Calculations with PBEsol in GPAW 26.7.0 gave the density of states near the Fermi level and mean nearest-neighbour distance of 10 films with (110) faces, which are listed here.

```
crystal       crystal structure                    film  DOS within 0.2 eV of the Fermi level (states/eV per atom)  mean nearest-neighbour distance (Å)
Hf4CuAu(110)                  –  9 Å, Cu at the surface                                                       1.25                                 2.76
WMo(110)                   Cmme                   5.1 Å                                                       1.05                                 2.50
NaPb(110)                P4/mmm                   7.1 Å                                                       0.68                                 3.29
NiGe(110)                  Pnma                   7.2 Å                                                       0.55                                 2.29
Al(110)                     fcc                   7.1 Å                                                       0.40                                 2.77
YAlSi(110)                 Cmcm                  11.1 Å                                                       0.46                                 2.70
Li3Cd(110)                Fm-3m                   7.0 Å                                                       0.58                                 2.76
RuSi(110)             CsCl type                   4.1 Å                                                       0.81                                 2.46
CsCd2(110)                    –  8 Å, Cd at the surface                                                       0.92                                 3.60
TiAu4(110)                 I4/m                  13.7 Å                                                       0.54                                 2.78
```

The mean nearest-neighbour distance varies without clear dependence on the density of states near the Fermi level in this table.